Below are calculated values of the ionisation energy and band gap for 7 single layers. The method is PBE+SOC, and the program is SIESTA 5.4.2. All structures had first been relaxed with PBEsol.

```
crystal  ionisation energy (eV)  band gap (eV)
CdGeCl6                     7.5            2.7
ZnGeCl6                     7.4            2.7
HgGeCl6                     7.2            2.6
CdPO3                       7.7            1.7
CdAsO3                      7.3            1.2
ZrS2                        6.3            1.0
ZrSe2                       5.4            0.3
```

- The ionisation energy ranges from 5.4 eV for ZrSe2 to 7.7 eV for CdPO3.
- Most crystals with a larger band gap also have a higher ionisation energy. The rule is not strict.
- ZnGeCl6 does not fit the pattern when set beside CdPO3. Its band gap is larger (2.7 eV against 1.7 eV). Its ionisation energy is lower (7.4 eV against 7.7 eV).
- If only the 3 crystals that contain cadmium are counted, the mean ionisation energy is 7.5 eV. The other crystals give a mean of 6.6 eV.